# Calculated band gap and ionisation energy for sheets that contain selenium

The table below lists the band gap and ionisation energy of 7 sheets that contain selenium, all calculated with PBE+D3(BJ) in GPAW 26.7.0.

```
crystal                             form  band gap (eV)  ionisation energy (eV)
ZrHfTiSe6                   single layer            0.0                     5.3
VPt2Se6                         2 layers            0.2                     5.0
ZrHf3Se7S                       2 layers            0.4                     5.5
HfSe2      turned 180°, Se over a hollow            0.5                     6.1
MoSe2                           3 layers            0.9                     5.0
InSe                parallel, Se over Se            1.3                     5.7
WSe2             turned 180°, Se over Se            1.5                     5.1
```

There is no clear trend linking ionisation energy and band gap among the entries here.